In this example we consider 15 crystals of space group Pnma. For each of them the mean nearest-neighbour distance, effective electron mass and minimum direct gap were calculated at the PBEsol level using VASP, and the results are collected in the following table.

| crystal | mean nearest-neighbour distance (Å) | electron mass (mₑ) | minimum direct gap (eV) |
|---|---|---|---|
| CaCo2O4 | 1.9622 | 1.482 | 0.40 |
| LaScO3 | 2.1467 | 1.232 | 3.94 |
| Li2S | 2.4108 | 0.845 | 3.96 |
| NaCaI3 | 3.0679 | 0.828 | 3.45 |
| NbPO5 | 1.6357 | 0.805 | 2.38 |
| GaPbBO4 | 1.6662 | 0.694 | 3.23 |
| SrZrO3 | 2.1756 | 0.668 | 3.76 |
| SrSnS3 | 2.6297 | 0.654 | 1.00 |
| KPbBr3 | 3.0592 | 0.612 | 3.30 |
| LiZnF3 | 1.9487 | 0.538 | 3.95 |
| SrCaO2 | 2.3380 | 0.405 | 3.09 |
| SrMgO2 | 2.1598 | 0.356 | 3.02 |
| GaHO2 | 1.3868 | 0.293 | 3.61 |
| Na2S | 2.7676 | 0.246 | 2.15 |
| SrCaSi | 3.0849 | 0.184 | 0.35 |

The mean nearest-neighbour distance ranges from 1.3868 Å for GaHO2 to 3.0849 Å for SrCaSi. Knowing the minimum direct gap of a crystal in this table does not allow a reliable guess at its mean nearest-neighbour distance.